Longitudinal speed of sound, elastic constant C33 and volume per atom, crystals of space group P4_2/mnm

Longitudinal speed of sound, elastic constant C33 and volume per atom of 7 crystals of space group P4_2/mnm, from PBEsol calculations in the unnamed plane-wave code.

```
crystal  longitudinal speed of sound (km/s)  C33 (GPa)  volume per atom (Å³)
LuPt4P2                                4.15      254.7                15.789
LuPd4P2                                4.51      191.1                15.391
MgCu4P2                                5.58      184.5                13.321
ZnO                                    5.70      232.4                12.321
LuCo4P2                                6.28      382.9                11.838
NbNi4P2                                6.75      346.7                11.451
MgSb2O6                                7.13      378.9                11.326
```

The sequence by volume per atom reverses the sequence by longitudinal speed of sound throughout. Longitudinal speed of sound is highest for MgSb2O6 (7.13 km/s) and lowest for LuPt4P2 (4.15 km/s). The 3 crystals that contain lutetium have a mean longitudinal speed of sound of 4.98 km/s, the others 6.29 km/s.